### Table of maximum zone-centre phonon frequency without LO shift, birefringence and band gap for crystals that contain molybdenum

This page collects the maximum zone-centre phonon frequency without LO shift, birefringence and band gap of 8 crystals that contain molybdenum, as calculated with PBE in VASP. No calculation is needed for the mean atomic mass, which is fixed by the chemical formula.

| crystal | structure | max. phonon at Γ, no LO shift (cm⁻¹) | birefringence, extraordinary less ordinary index | mean atomic mass (u) | band gap (eV) |
|---|---|---|---|---|---|
| Li2TiMoO6 | R3 | 861.57 | -0.1240 | 25.4 | 2.626 |
| Li2MoSnO6 | R3 | 799.83 | 0.0680 | 32.5 | 2.125 |
| MgMoPb2O6 | I4/m | 753.34 | 0.0149 | 63.1 | 1.522 |
| Ca2MgMoO6 | I4/m | 795.09 | 0.0067 | 29.6 | 2.369 |
| Li2ZrMoO6 | R3 | 837.17 | -0.0149 | 29.7 | 2.631 |
| La2MoO6 | R-3 | 782.70 | 0.1950 | 52.2 | 2.409 |
| Li2HfMoO6 | R3 | 846.09 | 0.0295 | 38.4 | 2.493 |
| Sr2MgMoO6 | I4/m | 780.31 | 0.0114 | 39.1 | 2.188 |

There is a general tendency here: where the birefringence is higher, the mean atomic mass is usually higher as well. This does not hold for Li2MoSnO6 and MgMoPb2O6. The birefringence of Li2MoSnO6 is higher (0.0680 against 0.0149), but its mean atomic mass of 32.5 u is lower than the 63.1 u of MgMoPb2O6. Replacing one element by the one below it in its group gives the series Li2TiMoO6 -0.1240, Li2ZrMoO6 -0.0149, Li2HfMoO6 0.0295, and the birefringence rises each time.